Crystals that contain boron: birefringence, maximum zone-centre phonon frequency without LO shift and electronic permittivity

In this example we look at 11 crystals that contain boron. For each of them the table gives the birefringence, maximum zone-centre phonon frequency without LO shift and electronic permittivity, all calculated with PBEsol using the unnamed plane-wave code.

```
crystal       structure  birefringence, extraordinary less ordinary index  max. phonon at Γ, no LO shift (cm⁻¹)  electronic relative permittivity
YAlBN3             P3m1                                            −0.261                                1045.4                               6.9
BSb         zinc blende                                             0.000                                 594.2                              11.4
B4PN3             P-43m                                             0.000                                1161.0                               6.2
CsBe2BO3F2          R32                                            −0.066                                1286.0                               2.3
ScAl2B2N5           R3m                                            −0.095                                1135.7                               5.7
ScBN2              P3m1                                            −0.131                                1180.9                               7.0
KBe2BO3F2           R32                                            −0.091                                1301.8                               2.2
CuBC4N4           P-43m                                             0.000                                2265.9                               3.3
LiAgB2O4            I-4                                             0.002                                 935.0                               3.7
Al2BN3             P3m1                                            −0.014                                1161.1                               4.8
RbBe2BO3F2          R32                                            −0.081                                1294.4                               2.2
```

Reading down the column, we find that the birefringence is highest for LiAgB2O4, at 0.002, and lowest for YAlBN3, at -0.261. The maximum zone-centre phonon frequency without LO shift and the birefringence do not seem to follow each other in any clear way for the crystals listed.